**Crystals of three elements and their formation energies**

We have now calculated the formation energies for 16 crystals of three elements, using PBEsol in Quantum ESPRESSO, and the results are collected in the table. Unlike the other columns, the mean atomic mass comes straight from the formula rather than from the calculations.

```
crystal    structure  formation energy (eV/atom)  mean atomic mass (u)
VGeO4        P-42_1m                       -2.07                  31.3
Sc3GaN4         R-3m                       -1.61                  32.6
Mg2CdO3         Immm                       -2.14                  34.8
Al2AsN            Pm                       -0.60                  35.7
Co4NiSi10       R-3m                       -0.57                  38.4
Si3Ge3C           Cm                        0.22                  44.9
Cd2SiO4         Imma                       -1.70                  45.3
Fe3NiO         Pm-3m                       -0.21                  48.4
GaB2As3       Cmc2_1                       -0.03                  52.7
Co2SiGe       P2_1/m                       -0.42                  54.6
Ta3CuO8         Pmmn                       -2.46                  61.2
CaPbS2          R-3m                       -1.37                  77.8
Hf2Si3Ge          C2                       -0.58                  85.6
LaYBr6           P-6                       -2.12                  88.4
La3In4Cl      I4/mcm                       -0.92                 113.9
Hf4SiC          Imma                       -0.37                 125.7
```

We see no clear relation between the mean atomic mass and the formation energy in this table. Of the crystals in the table, Si3Ge3C has the highest formation energy, at 0.22 eV/atom, and Ta3CuO8 the lowest, at -2.46 eV/atom. The mean formation energy is -1.72 eV/atom among the 5 crystals that contain oxygen and -0.76 eV/atom among those that don't.